What follows is a table of minimum direct gaps for 20 crystals that contain arsenic, computed with SCAN in VASP 6.6.1. The crystal structures had been relaxed with r2SCAN before these calculations. Mean atomic mass in the table comes from the formula, not from the calculations.

```
crystal	structure	mean atomic mass (u)	minimum direct gap (eV)
IrAs3	Im-3	104.2	0.231
Y4As2Te3	P-43m	98.7	0.261
In3As2P	Imm2	87.5	0.193
Al2In4SbAs5	Cm	84.1	0.404
AlGa2Sb2As	C222_1	80.8	0.504
Sr3As4	Fdd2	80.4	1.059
In7As2P5	C2	79.2	0.615
Ga4In3As5P2	R3m	75.7	0.216
AlIn2As2P	Imm2	72.9	0.893
Al4Sb3As	R3m	68.5	0.726
Ga4As3P	Pmm2	66.8	0.997
LiGa3As2Se2	P-4m2	65.5	1.046
GaAlAs2	Pmn2_1	61.6	1.524
B3Sb2As	Imm2	58.5	1.470
Al2CuAsSe2	I-4m2	58.4	1.107
AlGa2AsN2	C222_1	44.9	1.242
Al5As3P2	I-4m2	42.2	1.911
YAsO4	I4_1/amd	38.0	4.581
Al2BAsP2	Imm2	33.6	1.723
Al6AsP5	Cm	32.6	2.062
```

YAsO4 has the largest minimum direct gap here (4.581 eV), and In3As2P the smallest (0.193 eV). Mostly, the crystals with a larger minimum direct gap show a lower mean atomic mass. Against the tendency, Sr3As4 and Al4Sb3As stand the other way round in mean atomic mass: Sr3As4 has the larger minimum direct gap (1.059 eV vs. 0.726 eV), but a mean atomic mass of 80.4 u, which is higher than 68.5 u. Splitting the table, the 5 crystals that contain indium average 0.464 eV in minimum direct gap, and the others 1.363 eV.